The maximum shift of a host atom, density of states near the Fermi level and outward shift of the neighbours of 19 point defects in crystals that contain vanadium, calculated at the PBEsol level with Quantum ESPRESSO, are listed in the table.

<table>
<tr><th>crystal</th><th>crystal structure</th><th>defect</th><th>max. shift of a host atom (Å)</th><th>DOS within 0.4 eV of the Fermi level (states/eV per atom)</th><th>mean outward shift of neighbours (Å)</th></tr>
<tr><td>V2RuMo</td><td>Heusler</td><td>Mo-on-Ru antisite, cell of 32 atoms</td><td>0.02</td><td>0.58</td><td>0.00</td></tr>
<tr><td>VW2N3</td><td>P-6m2</td><td>W-on-V antisite, cell of 24 atoms</td><td>0.03</td><td>0.47</td><td>0.02</td></tr>
<tr><td>V2N</td><td>P-31m</td><td>N vacancy (site 1 of 2), cell of 26 atoms</td><td>0.04</td><td>0.67</td><td>0.00</td></tr>
<tr><td>Ti2VPt</td><td>Heusler</td><td>V vacancy, cell of 31 atoms</td><td>0.05</td><td>0.96</td><td>−0.05</td></tr>
<tr><td>V2Co3Si4</td><td>P-3m1</td><td>Co vacancy (next to 8 Si), cell of 35 atoms</td><td>0.07</td><td>0.53</td><td>−0.02</td></tr>
<tr><td>TaNbVC3</td><td>P3m1</td><td>Ta-on-Nb antisite, cell of 24 atoms</td><td>0.09</td><td>0.39</td><td>−0.01</td></tr>
<tr><td>Nb2VCN2</td><td>I4/mmm</td><td>C vacancy, cell of 29 atoms</td><td>0.10</td><td>0.52</td><td>−0.02</td></tr>
<tr><td>Ti5V3Si8</td><td>Cmmm</td><td>Si vacancy (next to 4 Si, 6 Ti and 2 V), cell of 31 atoms</td><td>0.10</td><td>0.75</td><td>−0.02</td></tr>
<tr><td>TaVN2</td><td>P-6</td><td>V vacancy (site 3 of 3), cell of 35 atoms</td><td>0.11</td><td>0.26</td><td>0.09</td></tr>
<tr><td>V4C3N</td><td>Pm-3m</td><td>C vacancy, cell of 31 atoms</td><td>0.12</td><td>0.61</td><td>0.12</td></tr>
<tr><td>NbVC2</td><td>R-3m</td><td>Nb vacancy, cell of 27 atoms</td><td>0.12</td><td>0.39</td><td>−0.01</td></tr>
<tr><td>V6HgGe</td><td>Pm-3</td><td>Hg-on-Ge antisite, cell of 32 atoms</td><td>0.13</td><td>1.29</td><td>0.12</td></tr>
<tr><td>V2AlC</td><td>P6_3/mmc</td><td>C-on-Al antisite, cell of 32 atoms</td><td>0.13</td><td>0.58</td><td>−0.06</td></tr>
<tr><td>TiVCN</td><td>P4/mmm</td><td>N vacancy, cell of 31 atoms</td><td>0.13</td><td>0.53</td><td>0.10</td></tr>
<tr><td>VTlAgF6</td><td>F-43m</td><td>Tl vacancy, cell of 35 atoms</td><td>0.16</td><td>0.48</td><td>0.11</td></tr>
<tr><td>VIr</td><td>P4/mmm</td><td>Ir vacancy, +0.75% biaxial strain in the (001) plane, cell of 31 atoms</td><td>0.16</td><td>1.07</td><td>−0.01</td></tr>
<tr><td>TaNb2VO8</td><td>Cmm2</td><td>O vacancy (site 2 of 4), cell of 23 atoms</td><td>0.22</td><td>0.47</td><td>−0.15</td></tr>
<tr><td>V2H</td><td>I4_1/amd</td><td>V vacancy, cell of 23 atoms</td><td>0.25</td><td>0.77</td><td>−0.14</td></tr>
<tr><td>Ta2NbVC4</td><td>Pmm2</td><td>Nb-on-C antisite (site 4 of 4), cell of 32 atoms</td><td>0.67</td><td>0.39</td><td>0.22</td></tr>
</table>

The upper end of the density of states near the Fermi level range is occupied by the Hg-on-Ge antisite in V6HgGe (1.29 states/eV per atom) and the lower end by the V vacancy in TaVN2 (0.26 states/eV per atom). For the crystals considered here, density of states near the Fermi level and outward shift of the neighbours vary largely independently of each other. Averaged over the 4 crystals that contain tantalum, the density of states near the Fermi level amounts to 0.38 states/eV per atom. The average over the rest of the table is 0.68 states/eV per atom.